**Computed volume per atom and density, crystals of space group Imma**

This table gives calculated volume per atom and density of 10 crystals of space group Imma. The calculations were done with PBEsol in VASP 6.6.1. The mean atomic mass needs no calculation, since it follows from each formula.

```
crystal,mean atomic mass (u),volume per atom (Å³),density (g/cm³)
Sc2AlInN4,36.0,10.9,5.469
SrRuO3,47.3,11.9,6.581
MgIn2O4,45.4,12.6,6.005
WMoO6,47.0,13.9,5.593
WMo,139.9,15.5,14.958
YAl4,39.4,18.6,3.508
MoGeS4,49.5,19.4,4.238
Ca3GeO,41.8,20.5,3.384
Mg3SiS,26.6,21.3,2.077
LaIn2,122.8,27.3,7.477
```

No crystal in the table exceeds the density of WMo, 14.958 g/cm³, and none falls below that of Mg3SiS, 2.077 g/cm³. A higher density tends to come with a higher mean atomic mass. MgIn2O4 and MoGeS4 go against this. MgIn2O4 has the higher density (6.005 g/cm³ against 4.238 g/cm³), yet its mean atomic mass, 45.4 u, is lower than that of MoGeS4, 49.5 u. Volume per atom explains why MoGeS4 is less dense than MgIn2O4 despite its heavier atoms: 19.4 Å³ for MoGeS4 against 12.6 Å³ for MgIn2O4. Density equals mean atomic mass over volume per atom, so the volume difference decides the comparison. The 3 crystals that contain molybdenum have a mean density of 8.263 g/cm³, the others one of 4.929 g/cm³.